I calculated the ionisation energy, band gap and electron affinity of 9 films with (100) faces with PBEsol, using Quantum ESPRESSO 7.5, and the values are collected in the table below. The atomic positions and cells were taken from a prior PBE relaxation.

<table>
<tr><th>crystal</th><th>crystal structure</th><th>film</th><th>ionisation energy (eV)</th><th>band gap (eV)</th><th>electron affinity (eV)</th></tr>
<tr><td>Cd3TeSeS(100)</td><td>Imm2</td><td>8.9 Å</td><td>5.5</td><td>1.1</td><td>4.4</td></tr>
<tr><td>Nb2O5(100)</td><td>C2/m</td><td>12.9 Å</td><td>5.9</td><td>1.6</td><td>4.3</td></tr>
<tr><td>TiO2(100)</td><td>–</td><td>9 Å, O at the surface</td><td>7.7</td><td>2.4</td><td>5.3</td></tr>
<tr><td>ZrTiO4(100)</td><td>–</td><td>8 Å, O at the surface</td><td>6.9</td><td>2.9</td><td>3.9</td></tr>
<tr><td>ZrHfTi2O8(100)</td><td>I-4m2</td><td>3.4 Å</td><td>7.1</td><td>3.3</td><td>3.8</td></tr>
<tr><td>ZrO2(100)</td><td>P4_2/nmc</td><td>7.2 Å</td><td>6.1</td><td>3.5</td><td>2.5</td></tr>
<tr><td>HfO2(100)</td><td>P4_2/nmc</td><td>3.6 Å</td><td>6.2</td><td>4.0</td><td>2.3</td></tr>
<tr><td>SiO2(100)</td><td>rutile</td><td>6.4 Å</td><td>8.7</td><td>4.5</td><td>4.2</td></tr>
<tr><td>CO2(100)</td><td>P4_12_12</td><td>6.1 Å</td><td>9.4</td><td>4.9</td><td>4.5</td></tr>
</table>

I see a general trend: a larger band gap usually comes with a higher ionisation energy. Compare ZrO2(100) with TiO2(100). The band gap of ZrO2(100) is 3.5 eV, that of TiO2(100) 2.4 eV, but the ionisation energy of ZrO2(100), 6.1 eV, is lower than that of TiO2(100), 7.7 eV. The same happens with HfO2(100) and ZrHfTi2O8(100). The band gap is 4.0 eV for HfO2(100) and 3.3 eV for ZrHfTi2O8(100), so the band gap of HfO2(100) is larger, and still the ionisation energy of HfO2(100) (6.2 eV) is lower than that of ZrHfTi2O8(100) (7.1 eV). I get the largest band gap for CO2(100) (4.9 eV) and the smallest band gap for Cd3TeSeS(100) (1.1 eV).